## Calculated surface energy and minimum direct gap for films with (010) faces

This brief covers 9 films with (010) faces. The surface energy and minimum direct gap in the table come from my PBEsol calculations in the unnamed plane-wave code.

```
crystal           crystal structure    film  surface energy (J/m²)  minimum direct gap (eV)
SrN6(010)                      Fddd  14.4 Å                  0.347                     3.51
Na2In3AgS6(010)                C2/m  11.3 Å                  0.503                     2.02
Ga2In2BiP3(010)                  Cm   6.1 Å                  0.565                     0.43
AlGaIn2As3P(010)                 Cm   8.2 Å                  0.652                     1.30
AlIn2P3(010)                   Imm2  12.2 Å                  0.711                     1.54
Ga5AsP4(010)                     Cm   7.8 Å                  0.824                     1.32
ScTaO4(010)                    P2/c  11.3 Å                  0.944                     4.06
Al2In2PN3(010)                   Cm   7.0 Å                  1.033                     1.07
MgZn3O4(010)                     Cm   8.1 Å                  1.147                     1.70
```

In this table, the surface energy and the minimum direct gap show no clear relation. The largest minimum direct gap in the table belongs to ScTaO4(010), at 4.06 eV, and the smallest to Ga2In2BiP3(010), at 0.43 eV.